The table collects calculated maximum atomic spin moment and change in volume per atom for 6 point defects in crystals that contain chromium. The method was r2SCAN, and the program GPAW 26.7.0.

| crystal | crystal structure | defect | max. spin moment of an atom (μB) | change in volume (%) |
|---|---|---|---|---|
| VCrSiC | R3m | 25% Ta | 2.46 | 3.0 |
| NaCrS2 | R-3m | 12.5% P | 2.85 | 0.7 |
| TiCrB4 | P6/mmm | 25% C | 2.68 | -0.5 |
| CrS2 | Pa-3 | 12.5% Cl | 2.70 | 2.8 |
| NbCrO4 | I-4m2 | 25% N | 2.08 | 0.6 |
| KCrS2 | R-3m | 25% Sr | 3.34 | 0.9 |

Ordering the crystals by maximum atomic spin moment does not bring any evident order to their change in volume per atom. Averaged over the 3 crystals that contain sulfur, the maximum atomic spin moment is 2.96 μB. Over the remaining crystals it is 2.41 μB. Of all the crystals listed, KCrS2 with 25% Sr has the largest maximum atomic spin moment (3.34 μB) and NbCrO4 with 25% N the smallest (2.08 μB).